Each row is one of 15 crystals of space group R-3m, and the columns give its Young's modulus, longitudinal speed of sound, Debye temperature and mean nearest-neighbour distance as calculated with PET-MAD-S 1.6 using UPET 0.3.1.

```
crystal,Young's modulus (GPa),longitudinal speed of sound (km/s),elastic Debye temperature (K),mean nearest-neighbour distance (Å)
MgSn2Bi2,52,2.979,175,3.0652
Pb2NCl,41,3.058,157,2.7332
InSb,67,3.496,211,3.0395
Li4AgBr5,44,3.600,244,2.7565
ZnSnSe2,61,3.866,226,2.7687
NaTlF4,65,3.938,277,2.2261
Sr2PBr,50,3.997,242,3.0917
Y4Zn2CuIr,91,4.090,265,2.9870
Hf8C5,278,4.874,408,2.2668
Zr4WSi5,99,5.390,307,2.6298
Nb4WSi5,151,5.670,373,2.5384
ZnCdC2N4,82,5.704,379,1.4876
Y2ScInN4,261,7.078,576,2.3487
Y2Sc5N7,345,8.732,783,2.2897
Zr3Si3N8,306,8.954,723,1.8926
```

The largest mean nearest-neighbour distance in the table belongs to Sr2PBr (3.0917 Å), the smallest to ZnCdC2N4 (1.4876 Å). In most cases a crystal with a higher Debye temperature than another has a smaller mean nearest-neighbour distance. Not every pair follows this. For Sr2PBr and Pb2NCl the Debye temperature is 242 K and 157 K, and the mean nearest-neighbour distance is 3.0917 Å and 2.7332 Å, so Sr2PBr has the higher Debye temperature but the larger mean nearest-neighbour distance. With 373 K and 379 K, Nb4WSi5 and ZnCdC2N4 are close in Debye temperature, yet their mean nearest-neighbour distance is quite different, 2.5384 Å and 1.4876 Å.

Calculations like these do not tell us whether all of these crystals can be made. Some of them exist only on paper.